### A computational survey of maximum shift of a host atom, maximum gap near the Fermi level, outward shift of the neighbours and defect formation energy in gallium vacancies

This table collects PBEsol results for the maximum shift of a host atom, maximum gap near the Fermi level, outward shift of the neighbours and defect formation energy of 11 gallium vacancies. I performed the calculations with VASP 6.6.1.

| crystal | crystal structure | defect | max. shift of a host atom (Å) | max. gap near the Fermi level (eV) | mean outward shift of neighbours (Å) | defect formation energy (eV) |
|---|---|---|---|---|---|---|
| Al2GaP3 | C222 | Ga vacancy, cell of 23 atoms | 0.10 | 1.17 | 0.00 | 4.5 |
| GaAl3N4 | P-42m | Ga vacancy, −3% biaxial strain in the (001) plane, cell of 31 atoms | 0.12 | 2.48 | 0.12 | 7.6 |
| AlGaCu2O4 | P-3m1 | Ga vacancy, cell of 31 atoms | 0.13 | 1.50 | 0.11 | 6.8 |
| Ga3AsP2 | P-4m2 | Ga vacancy (site 3 of 4), cell of 23 atoms | 0.14 | 1.08 | −0.12 | 4.3 |
| GaCuO2 | R-3m | Ga vacancy, cell of 27 atoms | 0.19 | 1.42 | 0.19 | 6.2 |
| AlGa4AsP4 | Cm | Ga vacancy (site 3 of 4), cell of 29 atoms | 0.21 | 1.32 | −0.18 | 4.4 |
| Ga2AsP | R3m | Ga vacancy (next to 4 P), cell of 31 atoms | 0.23 | 0.84 | −0.13 | 3.9 |
| GaInO3 | R32 | Ga vacancy, cell of 39 atoms | 0.23 | 1.64 | 0.18 | 9.4 |
| Ga3InP4 | R3m | Ga vacancy (site 3 of 3), cell of 31 atoms | 0.25 | 0.93 | −0.12 | 4.1 |
| Ga4GeO8 | C2/m | Ga vacancy (6-fold site), cell of 25 atoms | 0.30 | 2.22 | 0.15 | 10.0 |
| Ga5InN6 | P3m1 | Ga vacancy (site 2 of 5), cell of 35 atoms | 0.33 | 1.12 | 0.29 | 7.6 |

In terms of maximum shift of a host atom, the Ga vacancy in Ga5InN6 (0.33 Å) and the Ga vacancy in Al2GaP3 (0.10 Å) mark the two ends of the set. In these data, knowing the outward shift of the neighbours of a crystal says little about its maximum shift of a host atom. The 4 crystals that contain aluminium have a mean maximum shift of a host atom of 0.14 Å, against 0.24 Å for the rest.

I consider neutral defects only, with energies taken relative to the pure elements as the reservoirs for exchanged atoms.